For 8 crystals that contain hafnium, we calculated the density and effective electron mass with PBEsol, using VASP, and gathered the results in the table. Mean atomic masses need no calculations of this kind, since the formula fixes them.

| crystal | structure | mean atomic mass (u) | density (g/cm³) | electron mass (mₑ) |
|---|---|---|---|---|
| ZrHfO4 | C2 | 55.62 | 3.06 | 0.694 |
| Mg2ZrHfO6 | P4/mmm | 41.43 | 5.16 | 0.236 |
| HfSi2Ge2Sn3O16 | Pmm2 | 41.33 | 6.60 | 0.266 |
| MgHfO3 | R32 | 50.16 | 7.34 | 0.723 |
| Zr2HfN4 | Imma | 59.57 | 7.47 | 0.244 |
| Hf2TiSnO8 | Immm | 54.30 | 7.62 | 0.745 |
| Hf4SiGeN8 | C2/m | 66.20 | 9.34 | 0.351 |
| Hf3GeO8 | Pmm2 | 61.34 | 9.51 | 0.450 |

Look down the table and a trend appears: crystals whose density is higher usually have a mean atomic mass that is higher. Not every crystal fits. HfSi2Ge2Sn3O16 has a density of 6.60 g/cm³ and ZrHfO4 one of 3.06 g/cm³, so the density of HfSi2Ge2Sn3O16 is higher. Yet the mean atomic mass of HfSi2Ge2Sn3O16 is lower: 41.33 u against 55.62 u.

Why is ZrHfO4 less dense than HfSi2Ge2Sn3O16 when its atoms are heavier? The larger volume per atom, 30.2 Å³ against 10.4 Å³, explains it. Density is simply mean atomic mass divided by volume per atom, and here the volume wins. The 3 crystals that contain zirconium have a mean density of 5.23 g/cm³, compared with 8.08 g/cm³ for the rest. Hf3GeO8 has the highest density in the table, at 9.51 g/cm³, and ZrHfO4 the lowest, at 3.06 g/cm³.